**Calculated mean nearest-neighbour distance and Fermi velocity of crystals that contain magnesium**

We ran PBE calculations in CP2K on 9 crystals that contain magnesium and collected their mean nearest-neighbour distance and Fermi velocity in the table below.

```
crystal             mean nearest-neighbour distance (Å)  mean Fermi velocity (×10⁵ m/s)
SrMg (CsCl type)                                 3.6374                             4.8
Mg3Sn (Cu3Au type)                               3.2242                            11.1
MgZr3 (Cu3Au type)                               3.1822                             2.5
LiMg2Tl (Heusler)                                3.0502                             8.0
Mg2AgGe (F-43m)                                  2.9459                             8.4
LiMg2Ga (Heusler)                                2.9102                             7.2
MgPd (CsCl type)                                 2.7811                             6.5
MgZrAs2 (R-3m)                                   2.7689                             5.7
MgB2 (P6/mmm)                                    2.0291                             8.6
```

No crystal in the table has a mean nearest-neighbour distance above that of SrMg (3.6374 Å) or below that of MgB2 (2.0291 Å). As far as this table goes, the Fermi velocity and the mean nearest-neighbour distance are not related in any obvious way.